Work function, mean nearest-neighbour distance and density of states near the Fermi level across films that contain silicon

For 15 films that contain silicon we have calculated the work function, mean nearest-neighbour distance and density of states near the Fermi level with PBEsol, using the unnamed plane-wave code, and the results are collected in the following table.

```
crystal,crystal structure,film,work function (eV),mean nearest-neighbour distance (Å),DOS within 0.2 eV of the Fermi level (states/eV per atom)
PtSi(001),Pnma,14.8 Å,4.791,2.407,0.34
AgIrSi2(100),Pmn2_1,5.4 Å,4.458,2.362,0.40
NiSi(110),P2_13,9.5 Å,4.771,2.293,0.41
Pt2SiGe(100),–,"7 Å, Ge at the surface",4.873,2.401,0.41
Sc2Pt3Si2(010),–,"13 Å, Sc at the surface",3.712,2.523,0.41
LaRhSi3(100),I4mm,6.4 Å,3.965,2.511,0.42
NiPtSi2(010),Pmc2_1,17.4 Å,4.763,2.315,0.42
CoNiSi4(10-10),R-3m,5.4 Å,4.846,2.267,0.46
NiPdSiGe(001),P2_1,11.1 Å,4.611,2.367,0.52
MoSiGe(110),I4mm,11.5 Å,4.271,2.565,0.54
ZrSi(100),Pnma,10.4 Å,2.731,2.559,0.54
ScZr3Hf4Si8(001),–,"12 Å, Sc at the surface",3.153,2.544,0.61
LaAlSi2(11-20),P-3m1,4.2 Å,3.890,2.591,0.65
Hf2Si(100),–,"10 Å, Hf at the surface",3.090,2.678,0.70
Ni3Si(311),Cu3Au type,4.2 Å,4.979,2.240,1.02
```

- We can see a general tendency here: where the mean nearest-neighbour distance is larger, the work function is mostly smaller.
- The tendency does not hold for PtSi(001) and AgIrSi2(100). With a larger mean nearest-neighbour distance (2.407 Å against 2.362 Å), PtSi(001) still has a larger work function (4.791 eV against 4.458 eV).
- We see the same kind of departure in Pt2SiGe(100) and NiSi(110). Of the two, Pt2SiGe(100) has the larger mean nearest-neighbour distance, with 2.401 Å against 2.293 Å for NiSi(110), and yet the work function of Pt2SiGe(100), 4.873 eV, is larger than that of NiSi(110), 4.771 eV.
- The mean nearest-neighbour distance ranges from 2.240 Å for Ni3Si(311) up to 2.678 Å for Hf2Si(100).